Using PBEsol in VASP, we calculated the effective electron mass and density of 10 crystals that contain antimony, and the results are collected in the table below.

| crystal | structure | electron mass (mₑ) | density (g/cm³) |
|---|---|---|---|
| Al2In3BSb3P3 | P31m | 0.1 | 4.777 |
| Zn3Ga3SbAs2S3 | Cm | 0.1 | 4.862 |
| Rb2CuSbCl6 | Fm-3m | 0.4 | 3.577 |
| NaSb3H2O9 | P-1 | 0.4 | 4.514 |
| Li2SbAsO6 | R-3 | 0.5 | 4.801 |
| TiZnSb2S6 | R3 | 0.6 | 4.314 |
| TaAl2SbO8 | P2 | 0.7 | 6.678 |
| BiSbO3 | R-3 | 0.7 | 8.134 |
| Zr4Co4BiSb3 | P-43m | 1.7 | 8.800 |
| Ti4Co3IrSb4 | P-43m | 1.8 | 8.476 |

The effective electron mass and the density move together for most of these crystals, a larger effective electron mass generally coming with a higher density. The trend is not without exceptions. The effective electron mass of TiZnSb2S6 is larger than that of Zn3Ga3SbAs2S3, 0.6 mₑ compared with 0.1 mₑ, but the density of TiZnSb2S6 is lower: 4.314 g/cm³ against 4.862 g/cm³.

It is worth remembering that such calculations say nothing about whether every one of these crystals can be synthesised. Some are known only as predictions.